## Results for crystals of space group R-3m that contain boron: Young's modulus, heat capacity at 300 K and linear thermal expansion coefficient at 300 K

Listed below are the Young's modulus, heat capacity at 300 K and linear thermal expansion coefficient at 300 K of 19 crystals of space group R-3m that contain boron, as calculated with PBEsol using VASP 6.6.1.

| crystal | Young's modulus (GPa) | isobaric heat capacity at 300 K (J/(K·mol of atoms)) | linear thermal expansion at 300 K (×10⁻⁶/K) |
|---|---|---|---|
| Hf2TiB6 | 579.1 | 15.71 | 4.7 |
| Lu2YB6 | 397.2 | 17.93 | 6.0 |
| TaNb2B6 | 540.5 | 16.57 | 5.7 |
| Y2HfB6 | 436.1 | 17.50 | 5.7 |
| YHf2B6 | 511.9 | 16.71 | 5.1 |
| MgHf2B6 | 484.7 | 16.40 | 5.5 |
| LuZr2B6 | 513.6 | 16.59 | 5.0 |
| Ta2VB6 | 537.4 | 16.43 | 6.1 |
| ZrHf2B6 | 567.0 | 16.08 | 4.7 |
| NbMo2B6 | 427.6 | 16.95 | 6.4 |
| Zr2NbB6 | 544.9 | 16.18 | 4.9 |
| Ta2AlB6 | 428.7 | 16.39 | 6.8 |
| ZrAl2B6 | 310.4 | 16.80 | 9.3 |
| Zr2AlB6 | 452.6 | 16.30 | 6.2 |
| B | 466.9 | 10.95 | 3.4 |
| HfV2B6 | 545.8 | 15.90 | 5.7 |
| Ti2MoB6 | 580.6 | 15.39 | 5.2 |
| Ti2VB6 | 592.8 | 14.81 | 4.9 |
| V2MoB6 | 532.9 | 16.11 | 6.3 |

Where the Young's modulus is higher, the heat capacity at 300 K is mostly lower. This trend is not followed by Zr2NbB6 and B. For Zr2NbB6, the Young's modulus is 544.9 GPa and the heat capacity at 300 K is 16.18 J/(K·mol of atoms), while for B they are 466.9 GPa and 10.95 J/(K·mol of atoms). Thus the Young's modulus of Zr2NbB6 is higher, but its heat capacity at 300 K is higher. The Young's modulus ranges from 310.4 GPa for ZrAl2B6 to 592.8 GPa for Ti2VB6. When the crystals are divided according to whether they contain aluminium, the mean Young's modulus is 397.2 GPa for the 3 that do and 516.2 GPa for those that do not.